# Crystals of space group Pm-3 and their calculated formation energy, lattice parameter a and density

For 9 crystals of space group Pm-3, the table gives the formation energy, lattice parameter a and density. These are calculated values, obtained with PBEsol in SIESTA 5.4.2.

```
crystal    formation energy (eV/atom)  a (Å)  density (g/cm³)
CaPt6PbO8                       -0.93   5.83           12.969
SrCaPt6O8                       -1.23   5.81           12.076
CaMgPt6O8                       -1.10   5.75           11.918
Ta6GaPb                          0.13   5.24           15.768
Nb6AlSn                         -0.18   5.21            8.238
Nb6AuPt                         -0.27   5.16           11.470
Mo6SiGe                         -0.27   4.90            9.569
V6GaPb                           0.05   4.87            8.370
Cr6GaPb                          0.34   4.71            9.349
```

The density ranges from 8.238 g/cm³ for Nb6AlSn up to 15.768 g/cm³ for Ta6GaPb. If we compare two crystals, the one with the larger lattice parameter a will in most cases also have the higher density.

SrCaPt6O8 and Ta6GaPb go against this. Although SrCaPt6O8 has the larger lattice parameter a of the two (5.81 Å and 5.24 Å), its density of 12.076 g/cm³ is lower than the 15.768 g/cm³ of Ta6GaPb. Although Ta6GaPb and Nb6AlSn are nearly equal in lattice parameter a, at 5.24 Å and 5.21 Å, they differ clearly in density, at 15.768 g/cm³ and 8.238 g/cm³.